For 7 crystals that contain iodine, the band gaps were computed with r2SCAN+rVV10 in VASP 6.6.1. The table shows them. Structure relaxation was done earlier, with PBE+D3(BJ). The mean atomic mass in the table is not a calculated result. It follows from the formula.

```
crystal           band gap (eV)  mean atomic mass (u)
ZrI4 (P2/c)                2.00                 119.8
SbSeI (Pnma)               1.57                 109.2
PI3 (R-3)                  2.15                 102.9
CrI2 (Cmc2_1)              0.21                 101.9
NbMoI2N2 (P-6m2)           0.00                  78.4
SrZrC2I2 (Cm)              0.00                  76.1
SbI3Cl8 (P-1)              1.19                  65.5
```

For PI3 and CrI2, the mean atomic mass hardly differs (102.9 u, 101.9 u), while the band gap does (2.15 eV, 0.21 eV). As a tendency, a higher mean atomic mass goes with a larger band gap. NbMoI2N2 and SbI3Cl8 go against this. The mean atomic mass of NbMoI2N2 is higher (78.4 u against 65.5 u), but its band gap is smaller (0.00 eV against 1.19 eV).